Crystals that contain bismuth: Debye temperature, Young's modulus and elastic constant C33

The Debye temperature, Young's modulus and elastic constant C33 given here for 12 crystals that contain bismuth are calculated values (MACE-MPA-0, MACE).

| crystal | structure | elastic Debye temperature (K) | Young's modulus (GPa) | C33 (GPa) |
|---|---|---|---|---|
| AuPd3SnBi | P3m1 | 113.41 | 28.4 | 107.9 |
| In2CdGeBi4 | I-42m | 107.36 | 21.9 | 35.7 |
| LiNbAgBiO6 | R3 | 376.07 | 120.3 | 139.7 |
| AuRhBi4 | I422 | 103.86 | 28.8 | 84.8 |
| LaRuBi2O6 | R3 | 196.30 | 48.1 | 108.8 |
| Ba2NbBiO6 | P4/mmm | 353.00 | 128.7 | 209.9 |
| KRu2BiO6 | P4/mmm | 404.35 | 152.8 | 301.5 |
| Hf3Ru3BiAs2 | P3 | 281.38 | 161.7 | 216.1 |
| LiTi2BiO6 | P4/mmm | 525.61 | 194.0 | 301.3 |
| SnPbBi2O6 | R-3 | 249.08 | 79.3 | 106.2 |
| NaHf2BiO6 | R3 | 397.88 | 172.9 | 175.4 |
| Cu2BiCl | R3m | 153.94 | 31.9 | 141.8 |

- With 194.0 GPa, the Young's modulus of LiTi2BiO6 is the highest in the set. With 21.9 GPa, that of In2CdGeBi4 is the lowest.
- A higher Young's modulus is mostly accompanied by a higher Debye temperature in this table.
- An exception is Hf3Ru3BiAs2: its Young's modulus is higher than that of LiNbAgBiO6 (161.7 GPa against 120.3 GPa), yet its Debye temperature is lower (281.38 K against 376.07 K).
- A mean Young's modulus of 128.0 GPa is found for the 7 crystals that contain oxygen, and one of 54.5 GPa for the rest.